This table lists the outward shift of the neighbours and maximum gap near the Fermi level of 15 gallium vacancies. All values were calculated with PBEsol in GPAW.

<table>
<tr><th>crystal</th><th>crystal structure</th><th>defect</th><th>mean outward shift of neighbours (Å)</th><th>max. gap near the Fermi level (eV)</th></tr>
<tr><td>MnGa2S4</td><td>I-4</td><td>Ga vacancy (site 1 of 2), cell of 34 atoms</td><td>0.04</td><td>0.4</td></tr>
<tr><td>CsGaS2</td><td>C2/c</td><td>Ga vacancy, cell of 31 atoms</td><td>-0.08</td><td>1.8</td></tr>
<tr><td>AgGaS2</td><td>I-42d</td><td>Ga vacancy, cell of 31 atoms</td><td>-0.11</td><td>0.9</td></tr>
<tr><td>Ga5CuSe8</td><td>P-42m</td><td>Ga vacancy (site 2 of 2), cell of 27 atoms</td><td>-0.14</td><td>0.8</td></tr>
<tr><td>Zn2GaCuSe4</td><td>I-42m</td><td>Ga vacancy, cell of 31 atoms</td><td>-0.15</td><td>0.7</td></tr>
<tr><td>AlGa2As3</td><td>Cmc2_1</td><td>Ga vacancy (site 1 of 2), cell of 23 atoms</td><td>-0.21</td><td>0.6</td></tr>
<tr><td>Al3Ga2As5</td><td>R3m</td><td>Ga vacancy (site 1 of 2), cell of 29 atoms</td><td>-0.27</td><td>0.5</td></tr>
<tr><td>GaAlAs2</td><td>Cm</td><td>Ga vacancy (site 3 of 3), cell of 35 atoms</td><td>-0.27</td><td>0.9</td></tr>
<tr><td>GaS</td><td>–</td><td>Ga vacancy, sheet, cell of 35 atoms</td><td>-0.30</td><td>2.0</td></tr>
<tr><td>Ga8Se5S3</td><td>–</td><td>Ga vacancy (site 1 of 8), sheet, cell of 31 atoms</td><td>-0.31</td><td>1.6</td></tr>
<tr><td>BaGa4Se7</td><td>Pc</td><td>Ga vacancy (site 1 of 4), cell of 23 atoms</td><td>-0.37</td><td>1.1</td></tr>
<tr><td>GaSe</td><td>–</td><td>Ga vacancy (site 1 of 3), sheet, cell of 35 atoms</td><td>-0.44</td><td>1.3</td></tr>
<tr><td>Ga2CdSe4</td><td>I-4</td><td>Ga vacancy (site 1 of 2), cell of 34 atoms</td><td>-0.55</td><td>0.2</td></tr>
<tr><td>GaInSeS</td><td>–</td><td>Ga vacancy, sheet, cell of 35 atoms</td><td>-0.61</td><td>1.5</td></tr>
<tr><td>GaTe</td><td>–</td><td>Ga vacancy, sheet, cell of 35 atoms</td><td>-0.65</td><td>0.9</td></tr>
</table>

Of all crystals here, the Ga vacancy in GaS has the largest maximum gap near the Fermi level: 2.0 eV. The Ga vacancy in Ga2CdSe4 has the smallest maximum gap near the Fermi level: 0.2 eV. In this table, the outward shift of the neighbours and the maximum gap near the Fermi level show no clear relation. Among the crystals that contain sulfur, 6 in all, the mean maximum gap near the Fermi level is 1.4 eV. Among the others it is 0.8 eV.